### Data for crystals with the Heusler structure: calculated lattice parameter a, elastic constant C44, Drude plasma energy and shear modulus

We calculated the lattice parameter a, elastic constant C44, Drude plasma energy and shear modulus of 8 crystals with the Heusler structure with PBE. The calculations were run in VASP, and the results are collected in the table below.

| crystal | a (Å) | C44 (GPa) | Drude plasma energy (eV) | shear modulus (GPa) |
|---|---|---|---|---|
| NbWMo2 | 6.40 | 92.31 | 7.493 | 111.07 |
| MnCo2Si | 5.63 | 144.45 | 4.578 | 109.73 |
| Ru2SiAs | 6.03 | 100.60 | 6.069 | 94.59 |
| Al2NiRu | 5.90 | 114.43 | 4.836 | 85.44 |
| ScInPd2 | 6.59 | 60.50 | 5.652 | 38.39 |
| LiMg2Zn | 6.63 | 48.85 | 6.760 | 31.17 |
| LiPd2Sb | 6.37 | 52.85 | 6.512 | 28.90 |
| LiPd2Sn | 6.35 | 54.78 | 7.231 | 22.94 |

The lattice parameter a and the elastic constant C44 tend to run in opposite directions here. Where the lattice parameter a is larger, the elastic constant C44 is mostly lower. One exception is NbWMo2. Its lattice parameter a is larger than that of LiPd2Sn (6.40 Å against 6.35 Å), yet its elastic constant C44 is higher (92.31 GPa against 54.78 GPa). The 3 crystals that contain lithium have a mean lattice parameter a of 6.45 Å. For the others the mean is 6.11 Å.